The table lists 10 crystals of space group P3m1 that contain tellurium. For each, the volume per atom and formation energy come from PBEsol calculations run in GPAW 26.7.0.

| crystal | volume per atom (Å³) | formation energy (eV/atom) |
|---|---|---|
| YAuTeO | 22.358 | -1.37 |
| Mg2TeS | 27.473 | -1.07 |
| Mg2Zn4Te3Se3 | 26.479 | -0.65 |
| MgZnCd4Te4Se2 | 30.512 | -0.53 |
| MgCd2Te3 | 33.673 | -0.53 |
| Mg2Hg4Te3Se3 | 31.060 | -0.45 |
| Cd3Te2S | 30.598 | -0.43 |
| MgHg3Te2Se2 | 31.293 | -0.37 |
| Cd2Sn2TeS3 | 28.750 | -0.36 |
| IrTeO | 16.368 | -0.01 |

The formation energy ranges from -1.37 eV/atom for YAuTeO to -0.01 eV/atom for IrTeO. I see no clear link between the formation energy and the volume per atom here.